Calculated longitudinal speed of sound and Debye temperature of crystals of four elements

Values of longitudinal speed of sound and Debye temperature are given for 8 crystals of four elements. They were obtained from GFN1-xTB calculations run in tblite 0.8.0. Unlike the other columns, the mean atomic mass requires no calculation beyond the formula.

<table>
<tr><th>crystal</th><th>longitudinal speed of sound (km/s)</th><th>elastic Debye temperature (K)</th><th>mean atomic mass (u)</th></tr>
<tr><td>Al4SbAsP2 (I-4)</td><td>5.73</td><td>359</td><td>46</td></tr>
<tr><td>GaInAsP3 (P3m1)</td><td>4.37</td><td>224</td><td>59</td></tr>
<tr><td>Al2Ga2SbP3 (Amm2)</td><td>5.53</td><td>352</td><td>51</td></tr>
<tr><td>Si3Ge3SnC (Pmm2)</td><td>5.54</td><td>359</td><td>54</td></tr>
<tr><td>Al3BAs2P2 (P3m1)</td><td>6.34</td><td>418</td><td>38</td></tr>
<tr><td>AlGa4As4P (R3m)</td><td>4.69</td><td>303</td><td>64</td></tr>
<tr><td>TaSi3Ge2C2 (P3m1)</td><td>5.04</td><td>295</td><td>54</td></tr>
<tr><td>Al3Ga5As4P4 (Cm)</td><td>5.07</td><td>335</td><td>53</td></tr>
</table>

A higher Debye temperature mostly goes with a higher longitudinal speed of sound in these crystals. Counter to this, AlGa4As4P combines a higher Debye temperature than TaSi3Ge2C2 (303 K against 295 K) with a lower longitudinal speed of sound (4.69 km/s against 5.04 km/s). The 5 crystals that contain aluminium have a mean Debye temperature of 353 K, the remaining ones 293 K.

Calculations of this kind do not show whether all of these crystals can be made. Some of them exist only on paper.